This covers 7 crystals of space group Pm. The effective electron mass, band gap and effective hole mass in the table were all obtained from PBE+D3 calculations in VASP. Structural relaxation was done separately, with PBE+D3(BJ), before any of these values were calculated.

| crystal | electron mass (mₑ) | band gap (eV) | hole mass (mₑ) |
|---|---|---|---|
| Mg2CdHgI8 | 0.382 | 1.853 | 1.2 |
| GaIn3Se2S2 | 0.117 | 0.540 | 0.2 |
| BiSb3S4Br4 | 0.382 | 1.591 | 0.8 |
| GaIn3SeS3 | 0.139 | 0.699 | 0.2 |
| GaIn3S4 | 0.159 | 0.822 | 0.3 |
| Bi3SbS4Br4 | 0.383 | 1.745 | 1.1 |
| GaIn3Se3S | 0.091 | 0.465 | 0.2 |

Going up in band gap, the effective hole mass mostly goes up as well: a larger band gap tends to come with a larger effective hole mass. For the 4 crystals that contain indium, the mean band gap is 0.631 eV. For all the others it is 1.730 eV.